Mean nearest-neighbour distance and Fermi velocity for a set of crystals that contain germanium

The following 14 crystals that contain germanium are listed with their mean nearest-neighbour distance and Fermi velocity, as calculated with PBEsol in the program GPAW.

| crystal | structure | mean nearest-neighbour distance (Å) | mean Fermi velocity (×10⁵ m/s) |
|---|---|---|---|
| NbGe2Sb | R3m | 2.6348 | 3.633 |
| Si2GeC | Pmm2 | 2.0789 | 5.218 |
| TiGe | CsCl type | 2.7304 | 2.612 |
| TiGe | rock salt | 2.5631 | 3.577 |
| NaLiGe2 | Imm2 | 2.5713 | 4.334 |
| TaGe | I4_1md | 2.6021 | 2.368 |
| PtGe2 | I4/mmm | 2.5972 | 5.873 |
| TaGe2B | R3m | 2.3712 | 7.374 |
| ZrSiGe2 | P3m1 | 2.4588 | 2.054 |
| GePb | zinc blende | 2.7319 | 8.249 |
| NiMoGe | I4mm | 2.4916 | 2.737 |
| CaGe2 | P6/mmm | 2.7708 | 8.028 |
| NiSiGe | half-Heusler | 2.4004 | 7.472 |
| V2GeC | R3m | 2.1654 | 3.140 |

In this table, the Fermi velocity and the mean nearest-neighbour distance show no clear relation to each other. Of the crystals in the table, GePb has the highest Fermi velocity at 8.249 ×10⁵ m/s, and ZrSiGe2 has the lowest, at 2.054 ×10⁵ m/s.